# Calculated density of states near the Fermi level and mean nearest-neighbour distance of crystals that contain germanium

For 14 crystals that contain germanium we collect here the density of states near the Fermi level and mean nearest-neighbour distance, obtained from calculations with LDA in Quantum ESPRESSO. It should be kept in mind that the mean atomic mass follows from the formula alone and is not a computed result.

| crystal | structure | mean atomic mass (u) | DOS within 0.2 eV of the Fermi level (states/eV per atom) | mean nearest-neighbour distance (Å) |
|---|---|---|---|---|
| Ir2SiGe | Heusler | 121 | 1.146 | 2.60 |
| FeGe | P6/mmm | 64 | 0.850 | 2.41 |
| CoGe2 | Cmmm | 68 | 0.657 | 2.48 |
| ZrNbSiGe | Pmm2 | 71 | 0.485 | 2.63 |
| NbGe2 | P6_222 | 79 | 0.408 | 2.64 |
| CoSiGe | half-Heusler | 53 | 0.405 | 2.34 |
| GeS2 | P6_3/mmc | 46 | 0.381 | 2.48 |
| SiGe | I-4m2 | 50 | 0.357 | 2.55 |
| WMoSiGe | Pmm2 | 95 | 0.353 | 2.51 |
| HfTiSi3Ge | C2 | 64 | 0.339 | 2.58 |
| Ni2SiGe | Pmc2_1 | 55 | 0.274 | 2.27 |
| GeSn | P-3m1 | 96 | 0.240 | 2.58 |
| Ge2SnPb | P-4m2 | 118 | 0.109 | 2.65 |
| SiGeSn2 | Pmm2 | 85 | 0.064 | 2.53 |

In this set, no crystal exceeds Ir2SiGe in density of states near the Fermi level (1.146 states/eV per atom), and none falls below SiGeSn2 (0.064 states/eV per atom). In this table, the density of states near the Fermi level and the mean atomic mass show no clear relation to each other.